For 18 crystals that contain tellurium, density, volume per atom and minimum direct gap were calculated with PBE+D3(BJ) using VASP. The results are given below.

```
crystal             density (g/cm³)  volume per atom (Å³)  minimum direct gap (eV)
In8Te2Se3S3 (P3m1)             5.27                 29.68                      0.2
Bi3SbTe6 (R3m)                 7.60                 33.07                      0.2
Bi2Sb2Te3Se3 (R3m)             7.15                 29.77                      0.2
Sb4Te4SeS (Cm)                 6.33                 29.06                      0.3
InPTe2S2 (C2)                  4.39                 29.29                      0.4
Zn4TeSe2S (P3m1)               5.19                 23.17                      0.4
GaIn3Te2S2 (P3m1)              5.17                 29.43                      0.4
Ga8Te3Se3S2 (Pm)               5.00                 25.79                      0.5
Ga3TeSe2 (Cm)                  5.20                 26.33                      0.6
Zn2TeSe (R3m)                  5.51                 25.40                      0.6
MoTeSe (P-6m2)                 7.67                 21.82                      0.7
ZnCdTeSe (P3m1)                5.61                 28.45                      0.7
Mo2TeSe3 (Pmm2)                7.37                 20.88                      0.8
WMoTeSe3 (Imm2)                8.52                 20.93                      0.9
ScSbTeSe2 (P2/m)               5.60                 26.81                      0.9
Al2TeSe (Cm)                   3.91                 27.66                      1.1
WMoTeS3 (Pmn2_1)               7.29                 19.11                      1.2
YBiTeO2 (I4mm)                 7.85                 19.36                      1.5
```

The 3 crystals that contain indium have a mean minimum direct gap of 0.3 eV. The others have a mean of 0.7 eV. In general, where the volume per atom is larger, the minimum direct gap is smaller. ZnCdTeSe and Zn4TeSe2S deviate from this tendency. ZnCdTeSe has the larger volume per atom of the two (28.45 Å³ against 23.17 Å³), yet its minimum direct gap is larger than that of Zn4TeSe2S (0.7 eV against 0.4 eV). The comparison of Al2TeSe with MoTeSe gives a further deviation. Although the volume per atom of Al2TeSe is larger (27.66 Å³ against 21.82 Å³), the minimum direct gap of Al2TeSe is larger (1.1 eV against 0.7 eV).